Crystals that contain calcium: calculated formation energy and density

We calculated the formation energy and density of 15 crystals that contain calcium at the PBE level with VASP 6.6.1. The values are listed in the table below. The mean atomic mass requires no calculation, being determined by the composition of each crystal.

| crystal | structure | mean atomic mass (u) | formation energy (eV/atom) | density (g/cm³) |
|---|---|---|---|---|
| Ba7CaZr8O24 | Pm-3m | 52.9 | -3.28 | 5.83 |
| Ca2ZrTiO6 | I4/m | 31.5 | -3.20 | 4.21 |
| Ca2HfSnO6 | P4mm | 47.3 | -2.73 | 5.67 |
| BaCaMg2O4 | P4/mmm | 36.3 | -2.40 | 4.12 |
| Ca2Zn2CdO5 | R3m | 40.3 | -1.83 | 4.32 |
| CaZn2Cd3O6 | P3m1 | 50.3 | -1.41 | 5.35 |
| CaFePbBiO6 | F-43m | 60.8 | -1.37 | 7.34 |
| CaRu2PbO6 | P4/mmm | 54.5 | -1.32 | 7.32 |
| CaOsSO2 | P4/mmm | 58.9 | -1.23 | 6.20 |
| Ca3LaSi8 | P-4m2 | 40.3 | -0.44 | 3.17 |
| CaCdSn2 | P4/mmm | 97.5 | -0.36 | 6.17 |
| CaSc2Sn2 | P4mm | 73.5 | -0.27 | 3.44 |
| CaLi4CdSi2 | R-3m | 29.6 | -0.21 | 2.85 |
| SrCaFe2Bi4 | P4mm | 134.4 | -0.18 | 8.10 |
| CaZn10Cd | P6/mmm | 67.2 | -0.05 | 6.32 |

The density ranges from 2.85 g/cm³ for CaLi4CdSi2 to 8.10 g/cm³ for SrCaFe2Bi4. Crystals with a higher mean atomic mass generally also have a higher density, although the trend is not without exceptions. CaSc2Sn2 and Ba7CaZr8O24 provide a counterexample. The mean atomic mass of CaSc2Sn2 is higher (73.5 u against 52.9 u), but the density of CaSc2Sn2 is lower (3.44 g/cm³ against 5.83 g/cm³). CaSc2Sn2 has heavier atoms than Ba7CaZr8O24 but is nonetheless less dense. The explanation lies in the volume per atom, 35.48 Å³ against 15.07 Å³, as density is obtained by dividing the mean atomic mass by this volume. A comparison of CaCdSn2 with CaFePbBiO6 gives a further counter-example. Despite its higher mean atomic mass (97.5 u, against 60.8 u for CaFePbBiO6), CaCdSn2 shows a density of 6.17 g/cm³, which is lower than the value of 7.34 g/cm³ obtained for CaFePbBiO6. That CaCdSn2 is less dense than CaFePbBiO6 in spite of its heavier atoms is explained by the room these atoms occupy: the volume per atom of CaCdSn2 is 26.22 Å³, against 13.76 Å³. With density defined as mean atomic mass over volume per atom, this is sufficient to reverse the order.